**Change in volume per atom and distance to the site's neighbours in point defects in crystals that contain carbon**

The table below lists the change in volume per atom and distance to the site's neighbours of 14 point defects in crystals that contain carbon, all of which I calculated with PET-OMat-S in UPET.

| crystal | crystal structure | defect | change in volume (%) | mean distance to neighbours (Å) |
|---|---|---|---|---|
| SiC | Cmc2_1 | 25% In, +2% biaxial strain in the (11-20) plane | 4.7 | 2.1169 |
| Zr3Hf3C2N2 | Pm | Se-doped, cell of 30 atoms | 3.9 | 2.5386 |
| Ti3InC | Pm-3m | 16.7% Ta | 1.1 | 2.1830 |
| Si5C3 | Pm | As-doped, cell of 32 atoms | 0.7 | 1.9669 |
| Hf4CN3 | Cmmm | 12.5% Zr | 0.5 | 2.3071 |
| TiNb5C3N3 | Cm | 11.1% O | 0.2 | 2.3726 |
| Ti2GeC | P6_3/mmc | Mo-doped, cell of 32 atoms | -0.3 | 2.1233 |
| Zr3MoC4 | C2/m | 8.33% Sc | -0.4 | 2.3066 |
| Ta3NbC3 | R3m | N-doped, cell of 28 atoms | -0.4 | 2.2299 |
| GeC | zinc blende | N-doped, cell of 32 atoms | -0.4 | 2.0262 |
| Zr2W2C3 | R3m | V-doped, cell of 28 atoms | -0.6 | 2.0529 |
| ZrTiInC | P-6m2 | 25% V | -1.4 | 2.1051 |
| Hf5C2N3 | C2/m | 10% W | -1.5 | 2.2884 |
| GeSn3C2 | P6_3mc | 5.56% Ga | -2.2 | 2.1409 |

In this table the change in volume per atom and the distance to the site's neighbours show no clear relation. No crystal here exceeds the change in volume per atom of SiC with 25% In, which is 4.7 %, and none falls below that of GeSn3C2 with 5.56% Ga, which is -2.2 %.